The table lists change in volume per atom and distance to the site's neighbours for 14 point defects in crystals that contain silicon, calculated with PET-OMAD-S in UPET.

```
crystal,crystal structure,defect,change in volume (%),mean distance to neighbours (Å)
LaIrSi3,I4mm,6.67% Al,0.81,2.62
TiTaSi4,Amm2,"W-doped, cell of 30 atoms",-0.59,2.67
SiGe2C,Cm,6.25% Ga,-0.56,2.24
TiSi,Pnma,"In-doped, cell of 32 atoms",2.29,2.69
Si4Ge3Sn2C3,P3m1,16.7% N,0.60,1.81
Ta2Si,I4/mcm,"Hf-doped, cell of 24 atoms",0.81,3.02
NbSi3C4,P3m1,"P-doped, cell of 32 atoms",2.53,2.30
YIr2Si2,P4/nmm,25% Zn,2.10,2.49
Ni2Si,Pnma,12.5% Al,0.53,2.45
TaSiC2,P3m1,25% As,10.73,2.55
WMoSi2C4,P3m1,"Ga-doped, cell of 32 atoms",1.14,2.02
ZrTiSi2,Pmn2_1,12.5% Ge,0.80,2.66
CoPtSi4,R-3m,14.3% Ga,0.63,2.53
Si9GeC2,P3m1,11.1% As,0.64,2.41
```

Change in volume per atom ranges from -0.59 % for W-doped TiTaSi4 to 10.73 % for TaSiC2 with 25% As. Sorting by change in volume per atom leaves the distance to the site's neighbours without a clear pattern. For the 3 crystals that contain tantalum, the mean change in volume per atom comes to 3.65 %. The remaining crystals give 1.05 %.